**Crystals of two elements: products of resistivity and mean free path**

Listed are 8 crystals of two elements and their products of resistivity and mean free path. The calculations used LDA and were carried out in FLEUR MaX-R8.1. The structures come from an earlier relaxation with PBEsol. No calculation lies behind the mean atomic mass. It follows directly from the formula.

| crystal | structure | resistivity × mean free path (×10⁻¹⁶ Ω m²) | mean atomic mass (u) |
|---|---|---|---|
| CaPd | CsCl type | 16.82 | 73.25 |
| SnSb | rock salt | 8.74 | 120.23 |
| MoC | WC type | 16.12 | 53.98 |
| WC | WC type | 24.28 | 97.93 |
| ZrH2 | I4/mmm | 19.15 | 31.08 |
| TiAl | P4/mmm | 8.60 | 37.42 |
| TiC | rock salt | 24.34 | 29.94 |
| ScSb | rock salt | 37.68 | 83.36 |

- The product of resistivity and mean free path ranges from 8.60 ×10⁻¹⁶ Ω m² for TiAl to 37.68 ×10⁻¹⁶ Ω m² for ScSb.
- The product of resistivity and mean free path and the mean atomic mass show no clear relation in this table.
- The product of resistivity and mean free path of WC is 24.28 ×10⁻¹⁶ Ω m², close to the 24.34 ×10⁻¹⁶ Ω m² of TiC. The mean atomic mass, however, is 97.93 u for WC and 29.94 u for TiC.